# Data on lattice parameter c, density and elastic constant C11 for crystals of space group P-3m1 that contain sulfur

Covered here: 6 crystals of space group P-3m1 that contain sulfur, each with its lattice parameter c, density and elastic constant C11 as calculated by r2SCAN+rVV10 in the unnamed code.

<table>
<tr><th>crystal</th><th>c (Å)</th><th>density (g/cm³)</th><th>C11 (GPa)</th></tr>
<tr><td>In2SeS</td><td>16.5962</td><td>5.061</td><td>75.3</td></tr>
<tr><td>Ga2SeS</td><td>15.8280</td><td>4.510</td><td>112.9</td></tr>
<tr><td>MnGa2S4</td><td>12.2508</td><td>3.719</td><td>116.2</td></tr>
<tr><td>Ga2CoS4</td><td>11.9593</td><td>4.080</td><td>120.7</td></tr>
<tr><td>NbSnS4</td><td>11.8240</td><td>4.426</td><td>151.0</td></tr>
<tr><td>PtSnS4</td><td>11.2102</td><td>5.837</td><td>169.5</td></tr>
</table>

Values of elastic constant C11 range from 75.3 GPa for In2SeS up to 169.5 GPa for PtSnS4. In this table, elastic constant C11 and lattice parameter c put the crystals in strictly opposite order.